Crystals that contain rubidium: band gap and mean nearest-neighbour distance

Calculated values of band gap and mean nearest-neighbour distance for 17 crystals that contain rubidium are collected in the table. The calculations used PBEsol in VASP 6.6.1.

| crystal | structure | band gap (eV) | mean nearest-neighbour distance (Å) |
|---|---|---|---|
| Rb2ScTlCl6 | P4/mmm | 0.00 | 2.772 |
| RbLi4La | P6/mmm | 0.00 | 3.270 |
| RbKHg7 | P3m1 | 0.00 | 3.137 |
| Rb2Mg5Sn3 | I4/mmm | 0.00 | 3.105 |
| CsRbSnI6 | F-43m | 0.00 | 3.136 |
| CsRb7O4 | R3m | 0.54 | 2.737 |
| Rb2Hf2Au2PN3 | Fmm2 | 0.68 | 2.211 |
| RbCdBr3 | cubic perovskite | 0.70 | 2.956 |
| Rb2Se3N2O3 | Pm | 1.32 | 1.829 |
| Rb3CrCl6 | I4/mmm | 1.51 | 2.580 |
| Rb2GaInSe4 | I-42m | 1.91 | 2.707 |
| Rb2LiRhF6 | P-3m1 | 2.16 | 2.177 |
| RbNbO3 | R3m | 2.39 | 2.073 |
| Rb3TaO8 | I-42m | 3.17 | 1.868 |
| RbKAl2Cl8 | Cmmm | 3.67 | 2.507 |
| CsRb3Cl4 | Pm-3m | 4.67 | 3.326 |
| CsRb2Cl3 | P-3m1 | 4.99 | 3.378 |

Looking at the mean nearest-neighbour distance alone, the range runs from 1.829 Å for Rb2Se3N2O3 to 3.378 Å for CsRb2Cl3. Here, knowing the mean nearest-neighbour distance of a crystal says little about its band gap.